Listed here are 9 crystals of space group P-43m with their density and heat capacity at 300 K. The values were calculated with PBEsol, using VASP.

\begin{tabular}{lrr}
\hline
crystal & density (g/cm³) & isobaric heat capacity at 300 K (J/(K·mol of atoms)) \\
\hline
B4As3N & 5.127 & 16.2 \\
Al3GaP4 & 2.796 & 21.0 \\
Zn4SO3 & 5.277 & 21.0 \\
Zn4TeS3 & 4.737 & 23.2 \\
ZrTi3Ni4Sn4 & 7.542 & 23.4 \\
CdHg3S4 & 6.897 & 23.4 \\
Zn3CdSe4 & 5.441 & 23.9 \\
ZnHg3Se4 & 7.498 & 24.2 \\
Mg4Ag4Bi3Sb & 7.409 & 25.0 \\
\hline
\end{tabular}

- At one end of the range stands Mg4Ag4Bi3Sb, with a heat capacity at 300 K of 25.0 J/(K·mol of atoms). At the other stands B4As3N, with 16.2 J/(K·mol of atoms).
- There is a general tendency for the density to be higher in crystals with a higher heat capacity at 300 K.
- One exception is Mg4Ag4Bi3Sb: its heat capacity at 300 K of 25.0 J/(K·mol of atoms) is higher than the 23.4 J/(K·mol of atoms) of ZrTi3Ni4Sn4, but its density, 7.409 g/cm³, is lower than that of ZrTi3Ni4Sn4, 7.542 g/cm³.
- Zn4TeS3 and ZrTi3Ni4Sn4 have almost the same heat capacity at 300 K (23.2 J/(K·mol of atoms) and 23.4 J/(K·mol of atoms)), but their densities differ clearly: 4.737 g/cm³ against 7.542 g/cm³.